Below are distance to the site's neighbours, change in volume per atom and maximum gap near the Fermi level of 18 point defects in crystals that contain indium. All values were calculated with PBEsol in VASP 6.6.1.

| crystal | crystal structure | defect | mean distance to neighbours (Å) | change in volume (%) | max. gap near the Fermi level (eV) |
|---|---|---|---|---|---|
| ScIn3N4 | P-43m | As-doped, cell of 32 atoms | 2.5183 | 3.7 | 0.53 |
| ScGaIn2O6 | R3 | Pb-doped, cell of 40 atoms | 2.2807 | 3.3 | 1.43 |
| ScAlIn2O6 | R3 | Pb-doped, cell of 40 atoms | 2.3112 | 1.7 | 1.36 |
| AlIn3As2P2 | Cmm2 | Sn-doped, cell of 32 atoms | 2.6939 | 1.5 | 0.24 |
| Al2GaInP4 | R3m | Se-doped, cell of 32 atoms | 2.5364 | 0.8 | 0.79 |
| LiInO2 | I4_1/amd | 10% Mg | 2.0991 | 0.8 | 1.72 |
| In2B3N5 | Imm2 | 10% C | 1.7003 | 0.6 | 1.35 |
| MgIn2S4 | I4_1/amd | Sn-doped, cell of 28 atoms | 2.6719 | 0.6 | 0.92 |
| In2O3 | Ia-3 | Cd-doped, cell of 40 atoms | 2.2594 | 0.5 | 0.82 |
| GaIn3P4 | P-43m | Si-doped, cell of 32 atoms | 2.5021 | 0.4 | 0.66 |
| Sc2AlIn3N6 | Pm | Si-doped, cell of 24 atoms | 2.1685 | −0.3 | 1.79 |
| YSc2In2N5 | I4mm | 10% Ti | 2.2025 | −0.4 | 0.56 |
| GaIn3O6 | R3 | Zn-doped, cell of 40 atoms | 2.1396 | −0.9 | 1.30 |
| VInC2 | Cm | 25% Hf, +1.5% biaxial strain in the (11-20) plane | 2.1547 | −1.0 | 0.70 |
| AlGa3In2N6 | Cm | Ge-doped, cell of 36 atoms | 1.9069 | −1.1 | 1.15 |
| Cs2InAgCl6 | Fm-3m | Ga-doped, cell of 40 atoms | 2.3968 | −1.5 | 0.69 |
| In2Se3 | P6_1 | Cl-doped, cell of 30 atoms | 2.8031 | −1.9 | 0.85 |
| AlInTeC | R3m | 25% As | 2.4419 | −3.7 | 0.53 |

The change in volume per atom is largest for As-doped ScIn3N4, at 3.7 %, and smallest for AlInTeC with 25% As, at −3.7 %. Here the maximum gap near the Fermi level says little about the change in volume per atom. Mean change in volume per atom: 1.6 % for the 5 crystals that contain scandium, −0.4 % for the rest.